## Computed mean nearest-neighbour distance and surface energy for a set of films that contain bromine

Listed: mean nearest-neighbour distance and surface energy of 14 films that contain bromine. All values were calculated with PET-MAD-S 1.6 in UPET.

| crystal | crystal structure | film | mean nearest-neighbour distance (Å) | surface energy (J/m²) |
|---|---|---|---|---|
| Sr2IBrCl2(11-20) | R3m | 9.6 Å | 2.9368 | 0.24 |
| GaAgBrN(11-20) | R3m | 5.0 Å | 2.0779 | 0.60 |
| CaBr2(001) | Pnnm | 4.3 Å | 2.7882 | 0.27 |
| Rb2BrCl(110) | P4/mmm | 11.6 Å | 3.4039 | 0.20 |
| Mg3Br4F2(100) | I4/mmm | 3.9 Å | 2.2474 | 0.34 |
| CsLiBr2(100) | P4/nmm | 7.8 Å | 2.7943 | 0.20 |
| CsCdBr3(10-10) | P6_3/mmc | 13.2 Å | 2.9674 | 0.11 |
| LaSeBr(010) | Pnma | 9.0 Å | 2.9116 | 0.31 |
| Li2BrCl(11-20) | P3m1 | 8.0 Å | 2.3466 | 0.21 |
| NaBr(110) | rock salt | 8.5 Å | 2.8676 | 0.33 |
| GaCuAsBr(11-20) | R3m | 8.1 Å | 2.3399 | 0.44 |
| Na5Br2Cl3(100) | C2/m | 9.1 Å | 2.7547 | 0.25 |
| CuBr(110) | zinc blende | 3.9 Å | 2.3518 | 0.14 |
| CsZrBr3(10-10) | P6_3/mmc | 20.7 Å | 2.9685 | 0.10 |

A tendency is seen for the mean nearest-neighbour distance to be smaller in crystals whose surface energy is higher. Against the tendency, the mean nearest-neighbour distance of LaSeBr(010) is larger than that of CuBr(110) (2.9116 Å against 2.3518 Å), although LaSeBr(010) has the higher surface energy (0.31 J/m² against 0.14 J/m²). Mean surface energy: 0.14 J/m² for the 3 crystals that contain caesium, 0.30 J/m² for all others.